# Films with (11-20) faces that contain phosphorus: calculated electron affinity, band gap, surface energy and ionisation energy

For 9 films with (11-20) faces that contain phosphorus, the electron affinity, band gap, surface energy and ionisation energy were calculated with Quantum ESPRESSO at the PBE level. The results are given in the table.

```
crystal            crystal structure    film  electron affinity (eV)  band gap (eV)  surface energy (J/m²)  ionisation energy (eV)
Al2GaP3(11-20)                  P3m1   3.9 Å                     3.8          2.147                  0.667                   5.900
GaP(11-20)                  wurtzite   7.8 Å                     3.8          1.750                  0.643                   5.553
GaInP2(11-20)                   P3m1   8.1 Å                     3.8          1.657                  0.507                   5.432
Ga4InAs2P3(11-20)                R3m   6.0 Å                     4.7          0.532                  0.606                   5.232
Ga4As3P(11-20)                   R3m  10.1 Å                     4.1          0.884                  0.588                   5.000
B3SbP2(11-20)                   P3m1   8.5 Å                     4.8          0.173                  1.187                   4.943
YInP2(11-20)                    R-3m   8.0 Å                     3.9          0.352                  0.789                   4.214
CaGa2P2(11-20)              P6_3/mmc   3.9 Å                     3.2          0.676                  0.621                   3.829
K4BeAsP(11-20)                   R3m  14.2 Å                     2.3          0.420                  0.310                   2.717
```

Of all entries, Al2GaP3(11-20) has the largest band gap and B3SbP2(11-20) the smallest, with 2.147 eV and 0.173 eV respectively. A larger band gap is, in most cases, accompanied by a higher ionisation energy. A departure from this tendency is seen for CaGa2P2(11-20) and B3SbP2(11-20). Although the band gap of CaGa2P2(11-20) (0.676 eV) is larger than that of B3SbP2(11-20) (0.173 eV), its ionisation energy is lower, at 3.829 eV against 4.943 eV. Averaged over the 6 crystals that contain gallium, the band gap is 1.274 eV. For the remaining crystals, the average is 0.315 eV.